On the volume per atom, density and formation energy of crystals that contain tin

This section records the volume per atom, density and formation energy calculated for 15 crystals that contain tin. All values came from PBEsol calculations carried out in GPAW 26.7.0.

| crystal | structure | volume per atom (Å³) | density (g/cm³) | formation energy (eV/atom) |
|---|---|---|---|---|
| SiGe2SnO8 | Imm2 | 9.742 | 6.0 | -1.9361 |
| Al2SiSnO6 | R3 | 9.933 | 5.0 | -2.3544 |
| TiCo2SnO6 | R3 | 10.581 | 6.0 | -1.6380 |
| Si2SnCO8 | C2 | 11.996 | 3.6 | -1.9373 |
| HfSnO4 | P2_12_12 | 12.012 | 8.3 | -2.6202 |
| Ba3Hf2SnO9 | P-3m1 | 14.312 | 8.0 | -3.0539 |
| CoSn | P6/mmm | 16.392 | 9.0 | -0.1742 |
| ZnAg2SnS4 | I-4 | 22.277 | 4.9 | -0.4054 |
| HfSn2Pb3S9 | Cmmm | 24.815 | 5.9 | -0.4430 |
| ZnHgSnSe2S2 | C2 | 25.250 | 5.7 | -0.4139 |
| Sn4TeSeS2 | Pm | 26.293 | 5.9 | -0.3961 |
| Ge2Sn2Te3S | Pmmm | 26.548 | 6.2 | -0.1860 |
| Si3GeSn6 | Cm | 28.453 | 5.1 | 0.0991 |
| GeSn3Pb4 | P2 | 36.023 | 7.2 | 0.1948 |
| Cs4SnTeS3 | Cc | 39.755 | 4.1 | -0.9653 |

No crystal in the table exceeded GeSn3Pb4 in formation energy (0.1948 eV/atom), and none fell below Ba3Hf2SnO9 (-3.0539 eV/atom). The formation energy and the volume per atom generally rose together: a higher formation energy mostly went with a larger volume per atom. Compared with Cs4SnTeS3, CoSn had a higher formation energy, -0.1742 eV/atom against -0.9653 eV/atom, and yet a smaller volume per atom, 16.392 Å³ against 39.755 Å³, contrary to the tendency. The 6 crystals that contain oxygen had a mean formation energy of -2.2567 eV/atom, compared with -0.2989 eV/atom for the others.